Below are 11 crystals that contain boron, each with its maximum atomic spin moment and degree of spin polarisation near the Fermi level as calculated with LAK in VASP 6.6.1. Before these calculations, we relax all crystal structures with PBEsol.

```
crystal           max. spin moment of an atom (μB)  degree of spin polarisation (%)
MnMoB2O6 (R-3)                                4.47                            100.0
VMnB2O6 (R-3)                                 4.22                            100.0
Mn3W3B4 (Amm2)                                2.76                             29.3
FeCo2NiB2 (Cm)                                2.67                             60.1
Mn2AlB2 (Cmmm)                                2.48                             45.5
MnFeB2 (P2_1/m)                               2.39                              3.3
TaFe2B4 (Immm)                                2.29                             43.0
PrRu3B2 (P6/mmm)                              1.89                             42.8
Fe2MoB4 (Immm)                                1.70                             10.6
MnWB8 (P2/m)                                  0.90                              8.8
MnCrB8 (P2/m)                                 0.86                             10.4
```

In general, the degree of spin polarisation near the Fermi level rises with the maximum atomic spin moment, although not in every case. The tendency does not hold between MnFeB2 and Fe2MoB4: the maximum atomic spin moment is 2.39 μB for MnFeB2 and 1.70 μB for Fe2MoB4, but the degree of spin polarisation near the Fermi level is 3.3 % for MnFeB2 and 10.6 % for Fe2MoB4, so MnFeB2 has the lower degree of spin polarisation near the Fermi level. MnMoB2O6 has the largest maximum atomic spin moment in the table, at 4.47 μB, and MnCrB8 the smallest, at 0.86 μB.